### Crystals that contain scandium: band gap and volume per atom

The band gap and volume per atom in this table came from PBE calculations run in VASP 6.6.1, one for each of the 10 crystals that contain scandium.

```
crystal,structure,band gap (eV),volume per atom (Å³)
LaScAl2O6,P4/mmm,1.950,10.38
ScAl5N6,P31m,3.883,11.21
Mg4ScNbO8,I-4,3.535,13.78
KScO2,R-3m,3.631,14.07
ScTaSn2O6,Amm2,2.343,14.25
GdScO3,Pmm2,1.527,14.49
Sc2InN3,I-4m2,1.809,15.10
Sc2TaNbRu4Si4,Pm,0.000,15.40
YSc2Al2Sb5,R3m,0.000,25.82
ScAs,zinc blende,1.569,28.66
```

Crystals whose band gap was larger usually had a volume per atom that was smaller, with some exceptions. One exception was KScO2 against LaScAl2O6. KScO2 had the larger band gap (3.631 eV against 1.950 eV), yet its volume per atom was larger, 14.07 Å³ against 10.38 Å³. Of all the crystals, ScAs had the largest volume per atom, 28.66 Å³, and LaScAl2O6 had the smallest volume per atom, 10.38 Å³. When we split the table, the 5 crystals that contain oxygen averaged a volume per atom of 13.39 Å³ and the rest one of 19.24 Å³.

We should keep in mind that calculations of this kind do not settle whether all of these crystals can be made. Some are known only on paper.